Table of volume per atom and effective hole mass for crystals of two elements

The table below lists the volume per atom and effective hole mass of 12 crystals of two elements. All values were calculated with HSE06 in VASP 6.6.1.

```
crystal    structure  volume per atom (Å³)  hole mass (mₑ)
GeO2        P4_12_12                 15.62            2.82
Nb2O5           C2/m                 13.85            1.87
TiO2        I4_1/amd                 11.33            1.41
SnO2          rutile                 12.05            1.39
SiS2           I-42d                 22.47            1.14
In2S3             Cc                 26.75            1.03
SrO        CsCl type                 15.01            0.74
AlN         wurtzite                 10.37            0.67
GaN         wurtzite                 11.38            0.46
ZnS           P6_3mc                 19.94            0.44
BeSe       NiAs type                 14.56            0.37
GeC      zinc blende                 11.87            0.33
```

The effective hole mass ranges from 0.33 mₑ for GeC to 2.82 mₑ for GeO2. We see no clear trend connecting the volume per atom to the effective hole mass here. Averaged over the 5 crystals that contain oxygen, the effective hole mass is 1.65 mₑ. For the remaining crystals the mean is 0.63 mₑ.